### Calculated change in volume per atom and distance to the site's neighbours of point defects in crystals that contain sodium

In UPET, with PET-OMAD-S, the change in volume per atom and distance to the site's neighbours were calculated for 14 point defects in crystals that contain sodium, and the table reports the results.

```json
[
  {"crystal": "NaAu2", "crystal structure": "cubic Laves", "defect": "Hf-doped, cell of 24 atoms", "change in volume (%)": -1.0, "mean distance to neighbours (Å)": 3.22},
  {"crystal": "Na3CuO2", "crystal structure": "Ibam", "defect": "Cd-doped, cell of 24 atoms", "change in volume (%)": 1.3, "mean distance to neighbours (Å)": 2.31},
  {"crystal": "NaBeAs", "crystal structure": "P6_3/mmc", "defect": "12.5% Cd", "change in volume (%)": -1.4, "mean distance to neighbours (Å)": 3.07},
  {"crystal": "NaSn5", "crystal structure": "P-42_1m", "defect": "5% Cd", "change in volume (%)": -0.6, "mean distance to neighbours (Å)": 2.86},
  {"crystal": "NaLiPd6", "crystal structure": "C2/m", "defect": "8.33% Pt, +2% biaxial strain in the (001) plane", "change in volume (%)": 0.1, "mean distance to neighbours (Å)": 2.74},
  {"crystal": "NaInO2", "crystal structure": "R-3m", "defect": "25% Pb", "change in volume (%)": 7.5, "mean distance to neighbours (Å)": 2.54},
  {"crystal": "Na2LiSbO4", "crystal structure": "P-6m2", "defect": "Zn-doped, −1% biaxial strain in the (0001) plane, cell of 32 atoms", "change in volume (%)": 2.3, "mean distance to neighbours (Å)": 1.96},
  {"crystal": "Na5H7Se4O18", "crystal structure": "P-1", "defect": "S-doped, cell of 34 atoms", "change in volume (%)": 5.7, "mean distance to neighbours (Å)": 1.37},
  {"crystal": "Na2Ge3P3", "crystal structure": "C2/m", "defect": "Sn-doped, cell of 48 atoms", "change in volume (%)": 1.0, "mean distance to neighbours (Å)": 2.67},
  {"crystal": "NaZnAs", "crystal structure": "P4/nmm", "defect": "6.25% Te, +2.25% biaxial strain in the (001) plane", "change in volume (%)": 0.8, "mean distance to neighbours (Å)": 2.85},
  {"crystal": "NaPd3O4", "crystal structure": "Pm-3n", "defect": "Hf-doped, cell of 32 atoms", "change in volume (%)": 1.9, "mean distance to neighbours (Å)": 2.24},
  {"crystal": "NaCuO2", "crystal structure": "C2/m", "defect": "Mg-doped, cell of 48 atoms", "change in volume (%)": -2.0, "mean distance to neighbours (Å)": 2.17},
  {"crystal": "NaGe5", "crystal structure": "P-42_1m", "defect": "5% In", "change in volume (%)": 2.0, "mean distance to neighbours (Å)": 2.96},
  {"crystal": "NaLiCu2Se2", "crystal structure": "P4mm", "defect": "12.5% Br", "change in volume (%)": 12.5, "mean distance to neighbours (Å)": 3.10}
]
```

Of all entries, Hf-doped NaAu2 shows the largest distance to the site's neighbours and S-doped Na5H7Se4O18 the smallest, with 3.22 Å and 1.37 Å respectively. For these crystals, knowing the distance to the site's neighbours says little about the change in volume per atom.

Consider NaBeAs with 12.5% Cd and NaLiCu2Se2 with 12.5% Br: the distances to the site's neighbours are nearly equal, 3.07 Å and 3.10 Å, but the changes in volume per atom are -1.4 % and 12.5 %. Of the entries, 6 contain oxygen, and their mean distance to the site's neighbours is 2.10 Å, compared with 2.93 Å for the remaining crystals.